### Table of densities of states near the Fermi level for crystals that contain platinum

Using GPAW with PBE, densities of states near the Fermi level were computed for 13 crystals that contain platinum, and these values make up the table below. The crystal structures used here had previously been relaxed with PBEsol. Only the mean atomic mass was obtained without calculation, simply from the formula.

| crystal | mean atomic mass (u) | DOS within 0.2 eV of the Fermi level (states/eV per atom) |
|---|---|---|
| PtPb2 (I4/mcm) | 203 | 0.536 |
| PdPt3 (Fm-3m) | 173 | 0.957 |
| GaPt2Bi (Pmmn) | 167 | 0.406 |
| Pt2Ge (P-62m) | 154 | 0.200 |
| Fe3Pt2Re3 (Amm2) | 140 | 0.801 |
| Pt2SiGe (Pmc2_1) | 123 | 0.238 |
| LiTiPt2 (Heusler) | 111 | 0.650 |
| Lu2CoPtC2 (Pmmm) | 105 | 0.493 |
| FeCoPt (Imm2) | 103 | 1.087 |
| Cu5AgPt2 (Cmmm) | 102 | 0.367 |
| Ni3PtMo4 (P4/mmm) | 94 | 0.900 |
| Cu6PtRh (P-6m2) | 85 | 0.545 |
| ZrPt2GeN4 (Cm) | 76 | 0.470 |

Plotted against each other, mean atomic mass and density of states near the Fermi level would show no clear trend in this table. Both FeCoPt and Cu5AgPt2 have close values of mean atomic mass (103 u and 102 u), yet FeCoPt has a density of states near the Fermi level of 1.087 states/eV per atom and Cu5AgPt2 one of 0.367 states/eV per atom.